Calculated volume per atom, density, maximum atomic spin moment and formation energy for a set of crystals of four elements

Here are the calculated volume per atom, density, maximum atomic spin moment and formation energy for 7 crystals of four elements, obtained with PBE+D3(BJ) in VASP.

| crystal | volume per atom (Å³) | density (g/cm³) | max. spin moment of an atom (μB) | formation energy (eV/atom) |
|---|---|---|---|---|
| MnFeTeSe (Pmm2) | 19.2 | 6.8 | 2.2 | -0.194 |
| NbV3Se4S4 (P-6m2) | 18.4 | 5.2 | 0.8 | -0.884 |
| PrBiS2Cl2 (P4mm) | 22.5 | 6.0 | 1.9 | -1.458 |
| Pt2Re2SeS7 (P3m1) | 18.0 | 8.2 | 0.1 | -0.081 |
| VSn2Se4S2 (Cm) | 22.5 | 5.5 | 1.2 | -0.461 |
| TaRe3Te2S6 (P-6m2) | 19.0 | 8.7 | 0.4 | -0.426 |
| V2W2Se3S5 (P3m1) | 17.9 | 6.7 | 0.8 | -0.849 |

Of the crystals in the table, TaRe3Te2S6 has the highest density, 8.7 g/cm³, and NbV3Se4S4 the lowest density, 5.2 g/cm³. In most cases, the crystal with the higher formation energy also has the higher density. Not every pair follows the tendency. MnFeTeSe has a higher formation energy than TaRe3Te2S6 (-0.194 eV/atom against -0.426 eV/atom), yet its density of 6.8 g/cm³ is lower than the 8.7 g/cm³ of TaRe3Te2S6. Averaged over the 3 crystals that contain vanadium, the density is 5.8 g/cm³, against 7.4 g/cm³ for the rest.